# The minimum direct gaps of crystals that contain hafnium from calculation

The table lists the calculated minimum direct gaps of 8 crystals that contain hafnium, obtained with PBE0 in PySCF. Structural relaxation was carried out beforehand with PBE+D3(BJ). The mean atomic mass follows from the formula and is not a calculated result.

| crystal | structure | mean atomic mass (u) | minimum direct gap (eV) |
|---|---|---|---|
| HfTiN2Cl2 | Pmm2 | 54.21 | 2.8 |
| HfS3 | P2_1/m | 68.67 | 2.9 |
| HfS2 | CdI2 type | 80.87 | 3.5 |
| HfSnS4 | P-3m1 | 70.91 | 3.3 |
| HfSnS4 | P3m1 | 70.91 | 3.4 |
| HfSe2 | CdI2 type | 112.14 | 2.9 |
| HfSnSe2S2 | P3m1 | 86.54 | 2.7 |
| HfSeS | P3m1 | 96.51 | 3.2 |

In the table, the largest minimum direct gap belongs to HfS2 (3.5 eV) and the smallest minimum direct gap to HfSnSe2S2 (2.7 eV). In this set, the minimum direct gap does not follow the mean atomic mass in any clear way.